## Calculated mean nearest-neighbour distance, surface energy, work function and density of states near the Fermi level of films with (101) faces

Listed here are 10 films with (101) faces with their mean nearest-neighbour distance, surface energy, work function and density of states near the Fermi level, all calculated at the r2SCAN level using VASP 6.6.1.

```
crystal        crystal structure    film  mean nearest-neighbour distance (Å)  surface energy (J/m²)  work function (eV)  DOS within 0.2 eV of the Fermi level (states/eV per atom)
Zr2Ni(101)                I4/mcm  10.0 Å                                 2.63                    1.9                 3.5                                                       1.05
Al3Ru2(101)               I4/mmm   6.0 Å                                 2.49                    2.7                 3.9                                                       0.46
RhPb2(101)                I4/mcm   8.8 Å                                 2.78                    0.6                 4.0                                                       0.54
TiSb2(101)                I4/mcm   8.7 Å                                 2.79                    0.9                 4.2                                                       0.60
BaRh2As2(101)             I4/mmm   3.8 Å                                 2.56                    1.0                 4.3                                                       1.08
TiAl(101)                 P4/mmm   6.9 Å                                 2.77                    1.9                 4.4                                                       1.17
TlNi2S2(101)              I4/mmm   3.6 Å                                 2.32                    0.4                 4.6                                                       0.62
YTi2S4I(101)              P4/mmm  12.4 Å                                 2.42                    0.3                 4.8                                                       0.54
TiNiSi4(101)              P4/mmm   9.5 Å                                 2.36                    1.5                 5.1                                                       0.40
CuO(101)                P4_2/mmc  10.1 Å                                 1.88                    0.8                 5.5                                                       0.58
```

- The largest work function belongs to CuO(101) (5.5 eV), the smallest work function to Zr2Ni(101) (3.5 eV).
- The work function generally runs against the mean nearest-neighbour distance: where one is larger, the other is usually smaller.
- One exception is TiSb2(101), whose mean nearest-neighbour distance of 2.79 Å is larger than the 2.63 Å of Zr2Ni(101), whilst its work function, 4.2 eV, is larger than 3.5 eV.
- A second case of this kind involves TiAl(101) and Al3Ru2(101): with a mean nearest-neighbour distance of 2.77 Å against 2.49 Å, TiAl(101) has the larger mean nearest-neighbour distance of the two, but a work function of 4.4 eV, which is larger than the 3.9 eV found for Al3Ru2(101).